## Gap between filled and empty levels and maximum atomic spin moment for point defects in crystals that contain nitrogen

Listed here are 11 point defects in crystals that contain nitrogen with their gap between filled and empty levels and maximum atomic spin moment. All values were calculated with HSEsol in VASP. Structural relaxation preceded the calculations and was done with PBEsol.

```
crystal	crystal structure	defect	gap between filled and empty levels (eV)	max. spin moment of an atom (μB)
LiH2N	I-4	25% C	2.8	0.407
MgSiN2	I-42d	Si vacancy, cell of 31 atoms	1.6	0.571
Si2GeN4	Pm	6.25% S	1.4	0.094
Sc2AlGaN4	P3m1	N interstitial, cell of 33 atoms	1.3	0.317
Si3N4	P31c	N vacancy (site 1 of 4), cell of 27 atoms	1.3	0.223
Si3Ge3N8	R3	Ge vacancy, cell of 27 atoms	1.3	0.577
Ga3InN4	P3m1	In vacancy, cell of 31 atoms	0.7	0.532
YAl2N3	Cmc2_1	25% Zn	0.3	0.298
GaAl3N4	P-43m	C-doped, cell of 32 atoms	0.0	0.291
Ge3N4	P6_3/m	Ge vacancy, cell of 27 atoms	0.0	0.802
GaAlN2	P3m1	C-doped, cell of 48 atoms	0.0	0.346
```

Between maximum atomic spin moment and gap between filled and empty levels, the table shows no evident trend. The maximum atomic spin moment ranges from 0.094 μB for Si2GeN4 with 6.25% S to 0.802 μB for the Ge vacancy in Ge3N4.